Values of volume per atom, band gap and maximum zone-centre phonon frequency without LO shift for crystals that contain cadmium

Values of volume per atom, band gap and maximum zone-centre phonon frequency without LO shift are given for 6 crystals that contain cadmium. They were obtained from optB86b-vdW calculations run in VASP. The mean atomic mass is not a calculated result. It follows from the chemical formula.

```
crystal,volume per atom (Å³),mean atomic mass (u),band gap (eV),"max. phonon at Γ, no LO shift (cm⁻¹)"
BeCdSeS (P3m1),20.974,58.1,0.94,505.57
CdS (wurtzite),25.444,72.2,1.06,290.49
Li2CdIr (F-43m),15.517,79.6,0.00,371.63
CdSe (zinc blende),29.066,95.7,0.43,163.14
LiCd2Pt (Heusler),17.204,106.7,0.00,308.61
CdSn3Pb2Te6 (P4/mmm),32.200,137.4,0.00,125.59
```

Of the crystals listed, BeCdSeS has the highest maximum zone-centre phonon frequency without LO shift (505.57 cm⁻¹) and CdSn3Pb2Te6 the lowest (125.59 cm⁻¹). A higher maximum zone-centre phonon frequency without LO shift mostly goes with a smaller volume per atom in these crystals. Counter to this, BeCdSeS combines a higher maximum zone-centre phonon frequency without LO shift than Li2CdIr (505.57 cm⁻¹ against 371.63 cm⁻¹) with a larger volume per atom (20.974 Å³ against 15.517 Å³).